The table lists mean nearest-neighbour distance and density for 10 crystals of space group P3m1, calculated with PBE+D3(BJ) in VASP. Mean atomic masses are derived from the formulas, not from the calculations. Limitation: calculations like these say nothing about whether every crystal listed can be made. Several exist only on paper.

```
crystal	mean atomic mass (u)	mean nearest-neighbour distance (Å)	density (g/cm³)
CdZnS2	60.5	2.3840	4.518
WMoTe2S2	99.9	2.5190	8.152
Nb2Mo2Te3Se5	96.3	2.6115	7.249
Zr4HfTa3S16	66.6	2.5189	5.416
Ge3Se4S2	66.4	2.5115	5.180
Hf2W2Se3S5	93.5	2.5183	7.701
TiSnTe4	112.8	2.8571	6.582
VWSeS3	68.3	2.3972	6.486
TaW2MoS8	75.1	2.4194	7.046
AgSbTeO	93.3	2.4501	7.325
```

- The data show a tendency for mean atomic mass to increase with mean nearest-neighbour distance: entries with a larger mean nearest-neighbour distance mostly have a higher mean atomic mass.
- The tendency does not hold for Zr4HfTa3S16 compared with AgSbTeO. With mean nearest-neighbour distance values of 2.5189 Å and 2.4501 Å, their mean atomic masses are 66.6 u and 93.3 u, so the mean atomic mass of Zr4HfTa3S16 is lower.
- The largest mean nearest-neighbour distance in the table belongs to TiSnTe4 (2.8571 Å), the smallest to CdZnS2 (2.3840 Å).
- WMoTe2S2 and Zr4HfTa3S16 have nearly the same mean nearest-neighbour distance (2.5190 Å and 2.5189 Å) but clearly different mean atomic masses (99.9 u and 66.6 u).